Each row holds one of 9 crystals that contain oxygen. The columns give the bulk modulus and minimum direct gap, calculated with optPBE-vdW in VASP.

```
crystal         structure  bulk modulus (GPa)  minimum direct gap (eV)
CaO             rock salt              107.97                    4.088
MgO             rock salt              154.90                    4.732
BeO             rock salt              238.55                    8.428
BaO             rock salt               71.16                    2.162
CO2              P4_2/mnm                9.65                    6.835
BaSiO3   cubic perovskite              178.74                    1.307
SrO             rock salt               87.51                    3.475
NbAlO4           P2_12_12              201.25                    2.551
SnPb3O6                R3               48.54                    1.795
```

The highest bulk modulus in the table belongs to BeO, at 238.55 GPa. The lowest belongs to CO2, at 9.65 GPa. The minimum direct gap varies without a clear pattern when the crystals are compared by bulk modulus. In the series BeO 238.55 GPa, MgO 154.90 GPa, CaO 107.97 GPa, SrO 87.51 GPa, BaO 71.16 GPa, only one element changes, moving down its group. The bulk modulus decreases every time.